Calculated distance to the site's neighbours, substitution energy and change in volume per atom of antimony-doped crystals that contain selenium

This table holds 14 antimony-doped crystals that contain selenium. Each row gives the distance to the site's neighbours, substitution energy and change in volume per atom, calculated with r2SCAN in VASP.

```
crystal      crystal structure                      defect  mean distance to neighbours (Å)  substitution energy (eV)  change in volume (%)
Al2Se3                      R3  Sb-doped, cell of 40 atoms                             2.64                       2.0                  2.18
ZnCd5Te5Se                P3m1  Sb-doped, cell of 36 atoms                             2.76                       1.7                 −0.26
Cd2SeS                    P3m1  Sb-doped, cell of 36 atoms                             2.75                       2.5                  1.12
Zn6TeSe3S2                P3m1  Sb-doped, cell of 36 atoms                             2.55                       2.6                  1.20
Pb6Te5Se                 P-3m1  Sb-doped, cell of 36 atoms                             3.06                       1.8                 −0.58
Cd3HgSe2S2                Pmm2  Sb-doped, cell of 32 atoms                             2.73                       2.0                  1.89
MgHgTeSe                   R3m  Sb-doped, cell of 32 atoms                             2.73                       1.1                 −0.56
Ge3Sn3TeSe5               P3m1  Sb-doped, cell of 36 atoms                             3.10                       1.2                 −0.54
Cd2Hg2Te3Se                R3m  Sb-doped, cell of 32 atoms                             3.00                       1.4                  1.95
SnSeS                     Imma  Sb-doped, cell of 24 atoms                             2.68                       1.0                 −0.01
MgHgSe2                 P6_3mc  Sb-doped, cell of 32 atoms                             2.75                       2.9                  1.57
Hg4Se3S                   P3m1  Sb-doped, cell of 32 atoms                             2.71                       1.2                  1.59
ZrSnSe2S2                   Cc  Sb-doped, cell of 24 atoms                             2.68                       0.6                  0.29
Cd3Se2S                  P-3m1  Sb-doped, cell of 24 atoms                             2.89                       2.4                  3.09
```

Compare the distance to the site's neighbours with the change in volume per atom. No clear trend links them in this set. The mean distance to the site's neighbours is 2.71 Å for the 7 crystals that contain sulfur and 2.86 Å for all others. The distance to the site's neighbours of Sb-doped Ge3Sn3TeSe5 is 3.10 Å. This is the largest value here. The smallest value belongs to Sb-doped Zn6TeSe3S2, at 2.55 Å. Compare Sb-doped Cd2SeS with Sb-doped MgHgTeSe. The distance to the site's neighbours is almost equal (2.75 Å and 2.73 Å). The change in volume per atom is not (1.12 % and −0.56 %). All defects here are neutral, and we take their energies for atoms exchanged with the pure elements.